### Change in volume per atom and distance to the site's neighbours of cadmium-doped crystals

Here we report the change in volume per atom and distance to the site's neighbours for 11 cadmium-doped crystals, all calculated with SevenNet-l3i5 using SevenNet.

\begin{tabular}{lrrrr}
\hline
crystal & crystal structure & defect & change in volume (\%) & mean distance to neighbours (Å) \\
\hline
GaBO3 & R-3c & Cd-doped, cell of 40 atoms & 4.51 & 2.0500 \\
AlF3 & Cmcm & Cd-doped, cell of 24 atoms & 8.99 & 2.1907 \\
GaAlN2 & Pmn2\_1 & Cd-doped, cell of 32 atoms & 2.66 & 2.2103 \\
Cr2AlB2 & Cmmm & Cd-doped, cell of 25 atoms & 3.49 & 2.3740 \\
GaInP2 & P3m1 & Cd-doped, cell of 36 atoms & 1.25 & 2.5882 \\
Cu2ZnSnSe4 & I-42m & Cd-doped, cell of 32 atoms & 2.37 & 2.6660 \\
Ga2Se3 & Cc & Cd-doped, cell of 50 atoms & 0.63 & 2.6691 \\
ScAl2 & cubic Laves & Cd-doped, cell of 24 atoms & 1.20 & 2.7236 \\
SrCu2Sb2 & Cmme & Cd-doped, cell of 30 atoms & 0.11 & 2.7860 \\
GaInSb2 & P-4m2 & Cd-doped, cell of 32 atoms & 1.19 & 2.8331 \\
InSb & zinc blende & Cd-doped, cell of 32 atoms & -0.27 & 2.8385 \\
\hline
\end{tabular}

The data show a tendency for the distance to the site's neighbours to fall as the change in volume per atom rises, so crystals with a larger change in volume per atom mostly show a smaller distance to the site's neighbours. The tendency does not hold for Cd-doped AlF3 and Cd-doped GaBO3. Although Cd-doped AlF3 has a larger change in volume per atom (8.99 %, against 4.51 % for Cd-doped GaBO3), its distance to the site's neighbours of 2.1907 Å is larger than the 2.0500 Å of Cd-doped GaBO3.